### Crystals of three elements compared by mean nearest-neighbour distance and elastic constant C44

For 8 crystals of three elements, the following table gives the mean nearest-neighbour distance and elastic constant C44 as calculated with GAM in VASP.

```json
[
  {"crystal": "Mg4Se3S", "structure": "P-43m", "mean nearest-neighbour distance (Å)": 2.54, "C44 (GPa)": 27.89},
  {"crystal": "SrRhAs", "structure": "P6_3/mmc", "mean nearest-neighbour distance (Å)": 2.76, "C44 (GPa)": 22.03},
  {"crystal": "Al2NiAg", "structure": "Heusler", "mean nearest-neighbour distance (Å)": 2.65, "C44 (GPa)": 91.95},
  {"crystal": "SrIrAs", "structure": "P6_3/mmc", "mean nearest-neighbour distance (Å)": 2.75, "C44 (GPa)": 23.42},
  {"crystal": "Al2NiRh", "structure": "Heusler", "mean nearest-neighbour distance (Å)": 2.56, "C44 (GPa)": 125.72},
  {"crystal": "SrCa2Te3", "structure": "P-3m1", "mean nearest-neighbour distance (Å)": 3.29, "C44 (GPa)": 22.55},
  {"crystal": "Al2CoNi", "structure": "Heusler", "mean nearest-neighbour distance (Å)": 2.49, "C44 (GPa)": 146.42},
  {"crystal": "SrCa2Se3", "structure": "P-3m1", "mean nearest-neighbour distance (Å)": 3.06, "C44 (GPa)": 30.51}
]
```

On the whole, crystals with a higher elastic constant C44 have a smaller mean nearest-neighbour distance, though not every pair follows this. Not every crystal fits, though. Al2NiAg has a higher elastic constant C44 than Mg4Se3S (91.95 GPa against 27.89 GPa), yet a larger mean nearest-neighbour distance (2.65 Å against 2.54 Å).